For 9 crystals of space group Cm that contain arsenic we computed the band gaps at the PBE level in GPAW 26.7.0. The results are given in the following table. The mean atomic mass in the table comes straight from the formula, not from the calculations.

| crystal | mean atomic mass (u) | band gap (eV) |
|---|---|---|
| Al5GaAs6 | 54.51 | 1.12 |
| Al3BAs4 | 48.93 | 0.31 |
| Al3Ga2Sb2As3 | 68.87 | 0.34 |
| AlIn5As3N3 | 72.32 | 0.00 |
| GaB5As6 | 47.78 | 0.49 |
| Ga4Sb3As | 89.89 | 0.00 |
| AlGa3Sb2As2 | 78.69 | 0.00 |
| Y2TaAsO8 | 46.81 | 2.55 |
| Al8Sb3As5 | 59.73 | 0.67 |

Broadly speaking, the crystals whose mean atomic mass is higher are the ones whose band gap is smaller. One exception is Al5GaAs6 compared with GaB5As6: Al5GaAs6 has the higher mean atomic mass of the two (54.51 u against 47.78 u), yet its band gap is larger (1.12 eV against 0.49 eV).

PBE typically underestimates band gaps relative to measured values. Calculations of this kind do not show whether all of these crystals can be made, and some of them exist only on paper.